Mean nearest-neighbour distance, formation energy and band gap of crystals that contain gallium

For 6 crystals that contain gallium, the mean nearest-neighbour distance, formation energy and band gap listed here come from calculations with r2SCAN, carried out in VASP.

<table>
<tr><th>crystal</th><th>mean nearest-neighbour distance (Å)</th><th>formation energy (eV/atom)</th><th>band gap (eV)</th></tr>
<tr><td>Ga4Bi3Sb (P-43m)</td><td>2.71</td><td>-0.0709</td><td>0.00</td></tr>
<tr><td>AlGaRh2 (Heusler)</td><td>2.59</td><td>-0.9479</td><td>0.00</td></tr>
<tr><td>LaGa5Pt (P4/mmm)</td><td>2.74</td><td>-0.6096</td><td>0.00</td></tr>
<tr><td>GaCd2AgO4 (Aem2)</td><td>1.99</td><td>-1.2398</td><td>0.00</td></tr>
<tr><td>GaInS3 (Cc)</td><td>2.29</td><td>-0.7679</td><td>1.82</td></tr>
<tr><td>Ga2S3 (Cc)</td><td>2.25</td><td>-0.8208</td><td>2.33</td></tr>
</table>

The mean nearest-neighbour distance spans a range from 1.99 Å for GaCd2AgO4 up to 2.74 Å for LaGa5Pt. There is a general trend linking the two properties. Crystals whose mean nearest-neighbour distance is larger mostly have a formation energy that is higher too. The trend does not always hold. AlGaRh2 has a larger mean nearest-neighbour distance than GaInS3 (2.59 Å against 2.29 Å), yet its formation energy is lower: -0.9479 eV/atom compared with -0.7679 eV/atom.